What follows is a table of net spin moments per atom for 7 crystals of space group Cmmm, computed with VASP 6.6.1 at the r2SCAN level. The calculations start from crystal structures that had previously been relaxed with PBEsol. No calculation is needed for the mean atomic mass, which is obtained from the composition given by the formula.

\begin{tabular}{lrr}
\hline
crystal & net moment per atom (μB) & mean atomic mass (u) \\
\hline
VGeO4 & 0.17 & 31.3 \\
YNi2Pt3 & 0.24 & 131.9 \\
FeSiGe & 0.42 & 52.2 \\
MnPt7 & 0.64 & 177.6 \\
FeCo2Sn3 & 0.66 & 88.3 \\
Cr3WO8 & 0.67 & 39.0 \\
Fe3Co2Pt & 2.07 & 80.1 \\
\hline
\end{tabular}

The net spin moment per atom is largest for Fe3Co2Pt, with 2.07 μB, and smallest for VGeO4, with 0.17 μB. No clear trend connects the mean atomic mass with the net spin moment per atom here. The 3 crystals that contain iron have a mean net spin moment per atom of 1.05 μB, compared with 0.43 μB for the rest.